We calculated the elastic constant C33 and volume per atom of 13 crystals that contain molybdenum with PBEsol, using the unnamed code. The results are listed below.

\begin{tabular}{lrrr}
\hline
crystal & structure & C33 (GPa) & volume per atom (Å³) \\
\hline
CoMoSi4 & P4/mmm & 504.45 & 12.459 \\
TiRu2Mo & P4/mmm & 366.13 & 14.254 \\
NbPt2Mo5 & P-4m2 & 485.07 & 15.492 \\
HfTi2MoN4 & P4mm & 627.20 & 10.033 \\
VMoN2 & P312 & 853.50 & 9.117 \\
CoRuMo2 & P4/mmm & 434.75 & 13.445 \\
CrMo3N4 & P-3m1 & 813.20 & 9.370 \\
TaNbMoP3 & P-6 & 436.69 & 15.044 \\
Nb2Co3Mo & R-3m & 431.67 & 13.345 \\
TiTaMoP3 & P3m1 & 392.90 & 14.795 \\
ZrHfMo4N6 & P312 & 766.29 & 10.409 \\
TiNb2MoN4 & P3m1 & 782.44 & 10.159 \\
W4Mo3 & I4/mmm & 526.48 & 15.527 \\
\hline
\end{tabular}

The volume per atom is largest for W4Mo3, at 15.527 Å³, and smallest for VMoN2, at 9.117 Å³. Crystals with a higher elastic constant C33 mostly have a smaller volume per atom.

The tendency does not hold for W4Mo3 and Nb2Co3Mo. Although W4Mo3 has a higher elastic constant C33 (526.48 GPa against 431.67 GPa), its volume per atom of 15.527 Å³ is larger than the 13.345 Å³ of Nb2Co3Mo. Also compare NbPt2Mo5 with TiRu2Mo. Although the elastic constant C33 of NbPt2Mo5 is higher (485.07 GPa versus 366.13 GPa), its volume per atom is larger (15.492 Å³ versus 14.254 Å³). The mean volume per atom is 9.818 Å³ among the 5 crystals that contain nitrogen and 14.295 Å³ among the rest. Not all of these crystals are necessarily possible to make, and calculations of this kind cannot decide this. Some exist only on paper.